**Crystals that contain nickel and their computed maximum atomic spin moment and volume per atom**

Here is what I got for 7 crystals that contain nickel. The table lists their maximum atomic spin moment and volume per atom, all calculated with PBE in VASP.

\begin{tabular}{lrrr}
\hline
crystal & structure & max. spin moment of an atom (μB) & volume per atom (Å³) \\
\hline
FeNiGe2O6 & R-3 & 3.7 & 11.27 \\
RbNiF3 & P6\_3/mmc & 1.6 & 16.74 \\
MnFe2Co2Ni & P4/mmm & 3.2 & 11.72 \\
Nb2GaNi3 & P6\_3/mmc & 0.0 & 13.59 \\
Y3Co9Ni4B2 & P6/mmm & 1.5 & 12.75 \\
NiCu3Ir2 & P-3m1 & 0.6 & 12.93 \\
La4CdNi & F-43m & 0.0 & 29.77 \\
\hline
\end{tabular}

The volume per atom ranges from 11.27 Å³ for FeNiGe2O6 up to 29.77 Å³ for La4CdNi. I see a tendency for a larger maximum atomic spin moment to come with a smaller volume per atom, with a few entries that don't follow it. It doesn't hold for every pair. For RbNiF3 I get a maximum atomic spin moment of 1.6 μB and a volume per atom of 16.74 Å³, for NiCu3Ir2 a maximum atomic spin moment of 0.6 μB and a volume per atom of 12.93 Å³, so RbNiF3 has the larger maximum atomic spin moment but its volume per atom is larger.